The table below lists the substitution energy and change in volume per atom of 10 carbon-doped crystals, all calculated with PBEsol in VASP.

| crystal | crystal structure | defect | substitution energy (eV) | change in volume (%) |
|---|---|---|---|---|
| Si2SnN4 | Cc | C-doped, cell of 28 atoms | 3.020 | 1.04 |
| Ti2InN | P6_3/mmc | C-doped, cell of 32 atoms | 1.711 | 0.74 |
| Hf8N5 | P-4m2 | C-doped, cell of 26 atoms | 1.877 | 0.70 |
| YScN2 | P4/mmm | C-doped, cell of 32 atoms | 3.856 | 0.65 |
| Zr2NbN3 | P-3m1 | C-doped, cell of 24 atoms | 1.844 | 0.65 |
| AlIn2N3 | P3m1 | C-doped, cell of 36 atoms | 3.185 | 0.29 |
| WMoN2 | Pmm2 | C-doped, cell of 32 atoms | -0.062 | 0.08 |
| V5SiB2 | I4/mcm | C-doped, cell of 32 atoms | 0.337 | -0.76 |
| Bi2Se | I4_1/amd | C-doped, cell of 24 atoms | 3.961 | -3.20 |
| Si5Ge3 | R3m | C-doped, cell of 32 atoms | 1.669 | -3.95 |

Among the entries, C-doped Si2SnN4 has the largest change in volume per atom at 1.04 %, while C-doped Si5Ge3 has the smallest, at -3.95 %. No evident connection between the substitution energy and the change in volume per atom emerges from these data. For the 7 crystals that contain nitrogen, the mean change in volume per atom comes to 0.59 %, and for the others to -2.64 %.